The numbers below are calculated, not measured. They give formation energies for 13 crystals that contain germanium, from PBEsol runs in VASP 6.6.1. The mean atomic mass column comes straight from the formula, not from the calculations.

| crystal | mean atomic mass (u) | formation energy (eV/atom) |
|---|---|---|
| GeSn3C2 (I-4m2) | 75.46 | 0.709 |
| Si4Ge2PbC3 (I-4m2) | 50.08 | 0.515 |
| Si12GeC3 (I-4m2) | 27.86 | 0.247 |
| Cr3Ge (Cu3Au type) | 57.15 | 0.118 |
| SiGe2Sn (P3m1) | 73.01 | 0.099 |
| Si4Ge6SnPb (Pmm2) | 72.84 | 0.092 |
| CoNiSi2Ge2 (P4/mmm) | 53.18 | −0.378 |
| LaRu2Ge2 (I4/mmm) | 97.26 | −0.682 |
| EuAlPtGe2 (Imm2) | 103.86 | −0.794 |
| Sr6GeSN2 (P4/mmm) | 65.84 | −0.861 |
| ZnCdGePbO6 (R3) | 55.36 | −1.306 |
| TiGeO3 (cubic perovskite) | 33.70 | −2.099 |
| Zr2HfGeO8 (I-4) | 46.80 | −3.153 |

Zr2HfGeO8 has the lowest formation energy here, −3.153 eV/atom. At the other end is GeSn3C2, with 0.709 eV/atom. There is no clear trend between mean atomic mass and formation energy in these crystals. I split the table. The 3 crystals that contain oxygen average −2.186 eV/atom in formation energy. The remaining ones average −0.094 eV/atom.